For 12 crystals of space group Pnma, the density, minimum direct gap and effective electron mass were calculated with r2SCAN+rVV10, using VASP 6.6.1. The results are gathered in the table below. Unlike the other columns, the mean atomic mass does not come from the calculations but from the formula of each crystal.

| crystal | density (g/cm³) | minimum direct gap (eV) | mean atomic mass (u) | electron mass (mₑ) |
|---|---|---|---|---|
| ZrO2 | 3.22 | 4.86 | 41.07 | 0.769 |
| AlGaO3 | 5.23 | 3.63 | 28.94 | 0.307 |
| SnCl2 | 4.06 | 3.59 | 63.20 | 0.785 |
| MoO3 | 4.86 | 3.13 | 35.99 | 1.014 |
| SnBr2 | 5.03 | 3.04 | 92.84 | 0.743 |
| SnICl | 4.92 | 2.74 | 93.69 | 0.480 |
| BiIO | 7.65 | 2.44 | 117.29 | 0.474 |
| SnI2 | 5.17 | 2.18 | 124.17 | 0.508 |
| SbSI | 5.16 | 1.98 | 93.57 | 0.356 |
| BiSeI | 6.93 | 1.85 | 138.28 | 0.304 |
| HgSe | 8.51 | 1.60 | 139.78 | 0.270 |
| MoS3 | 3.27 | 1.32 | 48.03 | 1.191 |

Among the crystals in the table, ZrO2 has the largest minimum direct gap (4.86 eV), and MoS3 has the smallest minimum direct gap (1.32 eV). If we compare the minimum direct gap with the mean atomic mass, we see a general tendency for a larger minimum direct gap to come with a lower mean atomic mass. BiIO and MoS3 are one example that goes against this tendency. BiIO has the larger minimum direct gap (2.44 eV against 1.32 eV), but its mean atomic mass is higher: 117.29 u against 48.03 u.